Computed formation energy, mean nearest-neighbour distance and density of selected crystals that contain copper

The table below lists the formation energy, mean nearest-neighbour distance and density of 9 crystals that contain copper, as calculated with PBE in VASP.

| crystal | formation energy (eV/atom) | mean nearest-neighbour distance (Å) | density (g/cm³) |
|---|---|---|---|
| NaCuH2O2 (Pccm) | -0.8629 | 1.420 | 3.4 |
| Cu3AuO8 (Amm2) | -0.0240 | 1.910 | 5.8 |
| CuF2 (P2_1/c) | -1.5125 | 1.953 | 4.7 |
| CaCu3Os4O12 (Im-3) | -0.9813 | 2.021 | 9.2 |
| CuAu2TeS3I (Cm) | -0.0046 | 2.381 | 5.8 |
| Fe5CuSe6 (R-3) | -0.0971 | 2.463 | 7.1 |
| CoCuAg (P3m1) | 0.2791 | 2.579 | 9.3 |
| Cu2HgSiTe4 (I-4) | -0.0957 | 2.625 | 6.2 |
| Mn3Cu2AuSn2 (Pm) | 0.1077 | 2.701 | 9.5 |

The density ranges from 3.4 g/cm³ for NaCuH2O2 to 9.5 g/cm³ for Mn3Cu2AuSn2. For most pairs of crystals in the table, the one with the larger mean nearest-neighbour distance also has the higher density. One departure from this pattern concerns Cu2HgSiTe4 and CaCu3Os4O12. The mean nearest-neighbour distance of Cu2HgSiTe4 is larger (2.625 Å against 2.021 Å), while its density is lower (6.2 g/cm³ against 9.2 g/cm³). The mean nearest-neighbour distance hardly distinguishes CoCuAg (2.579 Å) from Cu2HgSiTe4 (2.625 Å), whereas the density does, being 9.3 g/cm³ for the former and 6.2 g/cm³ for the latter.

The calculations do not show that every one of these crystals can be produced, and a number of them are purely hypothetical.